# Computed values of mean nearest-neighbour distance and surface energy for films with (110) faces

The table below lists the mean nearest-neighbour distance and surface energy of 6 films with (110) faces, calculated with MACE-MPA-0 in MACE.

```
crystal,crystal structure,film,mean nearest-neighbour distance (Å),surface energy (J/m²)
NiSi(110),P2_13,9.5 Å,2.31,1.40
InRh(110),CsCl type,9.0 Å,2.75,1.08
HfTiN2(110),P4/mmm,8.7 Å,2.14,1.27
MnCoSb(110),half-Heusler,6.2 Å,2.49,1.14
InP(110),zinc blende,4.2 Å,2.51,0.49
MgO(110),rock salt,6.0 Å,2.02,2.02
```

- The surface energy and the mean nearest-neighbour distance tend to move in opposite directions: where the surface energy is higher, the mean nearest-neighbour distance is mostly smaller.
- The tendency does not hold for NiSi(110) and HfTiN2(110). Although the surface energy of NiSi(110) is higher (1.40 J/m², compared with 1.27 J/m²), its mean nearest-neighbour distance of 2.31 Å is larger than the 2.14 Å of HfTiN2(110).
- Of the crystals in the table, MgO(110) has the highest surface energy (2.02 J/m²) and InP(110) the lowest (0.49 J/m²).